## Results for crystals that contain sodium: band gaps

The table lists the band gaps of 8 crystals that contain sodium, which we calculate with HSEsol in VASP. The crystal structures stem from an earlier relaxation with r2SCAN. The mean atomic mass does not come from the calculations. It follows from the formula.

| crystal | structure | band gap (eV) | mean atomic mass (u) |
|---|---|---|---|
| NaSb | P6_3/mmc | 0.00 | 72 |
| NaTaO3 | R3c | 4.27 | 50 |
| NaTi2BiO6 | R3 | 3.89 | 42 |
| NaLi2Sb | Heusler | 1.27 | 40 |
| Na2Ti3Cl8 | R3m | 1.54 | 36 |
| NaNbO3 | C2/c | 5.14 | 33 |
| NaLiNb2O6 | C2/c | 5.19 | 31 |
| NaLiO2 | P6_3/mmc | 4.31 | 15 |

In most cases a higher mean atomic mass comes with a smaller band gap. A case that does not fit is the comparison of NaTaO3 (mean atomic mass 50 u, band gap 4.27 eV) with NaLi2Sb (mean atomic mass 40 u, band gap 1.27 eV), where the higher mean atomic mass is accompanied by a larger band gap. For the 5 crystals that contain oxygen, the mean band gap is 4.56 eV, compared with 0.94 eV for the rest.